### Calculated densities of states near the Fermi level for crystals that contain oxygen

For 8 crystals that contain oxygen, the table gives the densities of states near the Fermi level as calculated with r2SCAN+SOC using VASP. Before these calculations, the structures had been relaxed with r2SCAN. The column of mean atomic mass is taken from the formula of each crystal.

| crystal | structure | mean atomic mass (u) | DOS within 0.2 eV of the Fermi level (states/eV per atom) |
|---|---|---|---|
| HfO | P-62m | 97.24 | 0.024 |
| ZrO | P-62m | 53.61 | 0.029 |
| CdCoO2 | P4/mmm | 50.84 | 0.224 |
| Ba2TiMoO6 | Fm-3m | 51.45 | 0.350 |
| IrRuO4 | Cmmm | 59.55 | 0.454 |
| VO2 | rutile | 27.65 | 0.456 |
| VIrO4 | Cmmm | 51.19 | 0.537 |
| VO | P-62m | 33.47 | 0.765 |

Crystals with a higher density of states near the Fermi level tend to have a lower mean atomic mass, though not in every case. IrRuO4 has a higher density of states near the Fermi level than CdCoO2 (0.454 states/eV per atom against 0.224 states/eV per atom). Its mean atomic mass, at 59.55 u, is nevertheless higher than the 50.84 u of CdCoO2. For IrRuO4 and VO2, the density of states near the Fermi level is close, at 0.454 states/eV per atom and 0.456 states/eV per atom. The mean atomic mass, at 59.55 u and 27.65 u, is not.